## Results for films with (010) faces: electron affinity and minimum direct gap

The table lists the electron affinity and minimum direct gap of 9 films with (010) faces, calculated with LDA in CP2K. The crystal structures were relaxed beforehand with r2SCAN.

```
crystal          crystal structure    film  electron affinity (eV)  minimum direct gap (eV)
V2O5(010)                     Pmmn  17.5 Å                     6.0                     1.40
In3BiS6(010)                P2_1/m   5.8 Å                     5.1                     0.59
Al4As3P(010)                    Cm   6.0 Å                     4.5                     1.17
BiSeI(010)                    Pnma   4.2 Å                     4.3                     1.87
Cd3Te2Se(010)                 Imm2   6.7 Å                     4.1                     1.46
ZnCdHgTe3(010)                Imm2   6.7 Å                     4.0                     1.25
Al2GaInSb4(010)                 Cm   4.4 Å                     4.0                     1.39
NaCdSb(010)                   Pnma   7.1 Å                     4.0                     0.52
KCSN(010)                     Pbcm  13.1 Å                     2.0                     4.10
```

No clear link between the minimum direct gap and the electron affinity appears in these data. Of all entries, V2O5(010) reaches the largest electron affinity (6.0 eV) and KCSN(010) the smallest (2.0 eV).